**Calculated formation energy, band gap and mean nearest-neighbour distance of crystals of four elements**

Below are calculated values for 10 crystals of four elements. The table gives the formation energy, band gap and mean nearest-neighbour distance, computed with PBEsol in VASP 6.6.1. The calculations do not give the mean atomic mass. It is derived from the formula of each crystal.

```
crystal              formation energy (eV/atom)  mean atomic mass (u)  band gap (eV)  mean nearest-neighbour distance (Å)
SrEuSiGe3 (Imm2)                          -0.55                    81          0.000                                2.662
Mn3Al5CdCu3 (P4mm)                        -0.17                    50          0.000                                2.574
Ni2Ru5Si2Ge2 (P3m1)                       -0.24                    75          0.000                                2.449
PtIrSiGe (Pmn2_1)                         -0.62                   122          0.000                                2.437
Ni2Pd5Si2Ge2 (P3m1)                       -0.42                    77          0.000                                2.416
NaZnHBr2 (Pmmm)                           -0.82                    50          1.510                                2.401
Mg3Zn2CdS6 (C2)                           -1.07                    42          2.345                                2.395
AlGa2AsP2 (Cm)                            -0.42                    51          1.353                                2.372
Ca2ZrSnO6 (Amm2)                          -2.77                    39          3.239                                2.093
NaLiCu2O2 (Immm)                          -1.07                    32          1.491                                1.920
```

In general, a higher formation energy goes with a smaller band gap. AlGa2AsP2 and PtIrSiGe break the tendency. With -0.42 eV/atom, AlGa2AsP2 has a higher formation energy than PtIrSiGe, which has -0.62 eV/atom. Yet the band gap of AlGa2AsP2, 1.353 eV, is larger than that of PtIrSiGe, 0.000 eV. The mean band gap is 0.000 eV for the 4 crystals that contain germanium, and 1.656 eV for the others. Calculated with PBEsol, band gaps tend to fall below measured values.